Comparing crystals of space group Cc that contain germanium by band gaps

For 10 crystals of space group Cc that contain germanium, the table gives the band gaps as calculated with PBEsol. The calculations were run in Quantum ESPRESSO. The mean atomic mass in the table is not a result of the calculations. It follows directly from the chemical formula.

```
crystal,band gap (eV),mean atomic mass (u)
Si5GeN8,4.17,23
Ge2SiN4,2.59,33
Si5GeP8,0.52,33
Si3Ge,0.00,39
Zn4GeS6,1.25,48
GeSeS,1.81,61
PtGeO3,0.39,63
SiGeSb2O,0.00,72
Cu2GeSe3,0.00,73
Si5GeSb8,0.00,85
```

Across most of the table, the crystals with a larger band gap are the ones with a lower mean atomic mass. One exception is PtGeO3 compared with Si3Ge: its band gap is larger, 0.39 eV against 0.00 eV, but its mean atomic mass of 63 u is higher than the 39 u of Si3Ge. With PBEsol, calculated band gaps tend to be smaller than the measured values.